Here we summarize PBEsol calculations in Quantum ESPRESSO of the basal-plane Drude plasma energy and mean nearest-neighbour distance for 11 crystals that contain niobium. The mean atomic mass is not a result of the calculations. It follows directly from the formula.

| crystal | structure | basal-plane Drude plasma energy (eV) | mean atomic mass (u) | mean nearest-neighbour distance (Å) |
|---|---|---|---|---|
| NbW2 | CdI2 type | 7.80 | 153.53 | 2.7543 |
| Nb2W3 | I4/mmm | 7.56 | 147.47 | 2.7529 |
| NbWMo | I4mm | 7.49 | 124.23 | 2.7321 |
| TiNbMo | I4mm | 6.05 | 78.91 | 2.7093 |
| TaNbN2 | P-3m1 | 4.75 | 75.47 | 2.1893 |
| HfNbC2 | P-3m1 | 4.87 | 73.85 | 2.2952 |
| ZrNbSi | P3m1 | 4.84 | 70.74 | 2.5592 |
| TaNb2CN2 | P3m1 | 4.48 | 67.80 | 2.2127 |
| NbMoN | P3m1 | 6.23 | 67.62 | 2.1101 |
| NbAlCo2 | P4/mmm | 5.28 | 59.44 | 2.4944 |
| TiNbCN | P3m1 | 4.10 | 41.70 | 2.1878 |

There is a tendency for the basal-plane Drude plasma energy and the mean nearest-neighbour distance to rise together, so a higher basal-plane Drude plasma energy usually comes with a larger mean nearest-neighbour distance. The trend does not hold for NbMoN and ZrNbSi. With 6.23 eV against 4.84 eV, NbMoN has the higher basal-plane Drude plasma energy, and still its mean nearest-neighbour distance, at 2.1101 Å, is smaller than that of ZrNbSi, at 2.5592 Å. Taking only the 3 crystals that contain tungsten, the mean basal-plane Drude plasma energy is 7.62 eV. The remaining crystals average 5.08 eV.